The table below lists the density of states near the Fermi level and net spin moment per atom of 10 crystals that contain manganese, calculated with r2SCAN in GPAW 26.7.0. The relaxation of the structures was carried out with PBE, before the calculations reported here.

```json
[
  {"crystal": "MnCu2SnS4", "structure": "I-42m", "DOS within 0.2 eV of the Fermi level (states/eV per atom)": 0.0, "net moment per atom (μB)": 0.62},
  {"crystal": "MnCdTe2", "structure": "P-3m1", "DOS within 0.2 eV of the Fermi level (states/eV per atom)": 0.1, "net moment per atom (μB)": 1.25},
  {"crystal": "MnS", "structure": "rock salt", "DOS within 0.2 eV of the Fermi level (states/eV per atom)": 0.3, "net moment per atom (μB)": 2.44},
  {"crystal": "Mn3ZnC", "structure": "Pm-3m", "DOS within 0.2 eV of the Fermi level (states/eV per atom)": 0.5, "net moment per atom (μB)": 1.85},
  {"crystal": "Mn2PI", "structure": "P-6m2", "DOS within 0.2 eV of the Fermi level (states/eV per atom)": 0.5, "net moment per atom (μB)": 2.13},
  {"crystal": "MnGaPtOs", "structure": "F-43m", "DOS within 0.2 eV of the Fermi level (states/eV per atom)": 0.5, "net moment per atom (μB)": 1.02},
  {"crystal": "MnGaPtRu", "structure": "F-43m", "DOS within 0.2 eV of the Fermi level (states/eV per atom)": 0.5, "net moment per atom (μB)": 1.04},
  {"crystal": "MnCrSe2", "structure": "P-3m1", "DOS within 0.2 eV of the Fermi level (states/eV per atom)": 0.6, "net moment per atom (μB)": 2.06},
  {"crystal": "Mn4Ni5Pt", "structure": "P4/mmm", "DOS within 0.2 eV of the Fermi level (states/eV per atom)": 0.7, "net moment per atom (μB)": 1.94},
  {"crystal": "MnInNi2", "structure": "Heusler", "DOS within 0.2 eV of the Fermi level (states/eV per atom)": 0.7, "net moment per atom (μB)": 1.22}
]
```

For these crystals, knowing the net spin moment per atom tells you little about the density of states near the Fermi level.